Computed work function and maximum atomic spin moment of films that contain cobalt

Here is a table of 11 films that contain cobalt with their work function and maximum atomic spin moment, all calculated with rev-vdW-DF2 in VASP 6.6.1. For the structures themselves, a relaxation with PBEsol was done first, and these calculations start from it.

```
crystal,crystal structure,film,work function (eV),max. spin moment of an atom (μB)
Co2Cu(001),P2/m,6.1 Å,5.132,1.69
Fe3CoNiPd(010),Amm2,7.3 Å,4.845,2.92
HfCo(110),CsCl type,11.0 Å,4.165,0.00
Co2Ni2PtRu(001),–,"10 Å, Ru at the surface",5.163,1.70
AlCo(10-10),R-3m,6.2 Å,4.481,0.89
V2MnCo(110),P4/mmm,8.1 Å,4.840,0.79
Co3Ni2Pt(001),–,"10 Å, Co at the surface",4.975,1.90
FeCo2(11-20),P-6m2,7.3 Å,4.497,2.88
Al2CoCu(110),P4/mmm,8.0 Å,4.877,0.16
CoNi(001),Fd-3m,3.5 Å,5.016,1.80
FeCoNi(11-20),P3m1,6.2 Å,4.623,2.87
```

Comparing the work function with the maximum atomic spin moment across the table, no obvious trend shows up. A similar work function does not mean a similar maximum atomic spin moment. AlCo(10-10) has 4.481 eV and FeCo2(11-20) has 4.497 eV, yet the maximum atomic spin moments are 0.89 μB and 2.88 μB. At the top end of the maximum atomic spin moment column sits Fe3CoNiPd(010) with 2.92 μB. At the bottom end sits HfCo(110) with 0.00 μB.